## Table of maximum shift of a host atom and defect formation energy, phosphorus interstitials

Calculated values of maximum shift of a host atom and defect formation energy follow for 12 phosphorus interstitials. Method: PBEsol. Program: GPAW.

| crystal | crystal structure | defect | max. shift of a host atom (Å) | defect formation energy (eV) |
|---|---|---|---|---|
| TaNb3P4 | Cm | P interstitial, cell of 25 atoms | 0.3 | 3.4 |
| ScAlAsP | Pmn2_1 | P interstitial, cell of 33 atoms | 0.7 | 0.9 |
| NiSi3P4 | I-42m | P interstitial, cell of 33 atoms | 1.0 | 2.5 |
| Al2AsP | R3m | P interstitial, −1% biaxial strain in the (0001) plane, cell of 29 atoms | 1.1 | 3.0 |
| BP | wurtzite | P interstitial, cell of 37 atoms | 1.1 | 8.0 |
| Al3GaP4 | P-43m | P interstitial, cell of 33 atoms | 1.1 | 3.2 |
| Al4AsP3 | Pm | P interstitial, cell of 33 atoms | 1.1 | 3.0 |
| AlIn3P4 | P-43m | P interstitial, cell of 33 atoms | 1.3 | 2.8 |
| AlB3P4 | P-43m | P interstitial, cell of 33 atoms | 1.7 | 3.2 |
| NaPdPSe4 | I4/mcm | P interstitial, cell of 29 atoms | 2.0 | 1.0 |
| ZrCuSiP | P4/nmm | P interstitial, cell of 33 atoms | 2.1 | 3.4 |
| BaLi4P2 | I4_1/amd | P interstitial, cell of 29 atoms | 2.3 | 0.5 |

Knowing the defect formation energy of a crystal in this table does not help predict its maximum shift of a host atom. The defect formation energy ranges from 0.5 eV for the P interstitial in BaLi4P2 to 8.0 eV for the P interstitial in BP. The defects are neutral. Their energies are for atoms exchanged with the pure elements.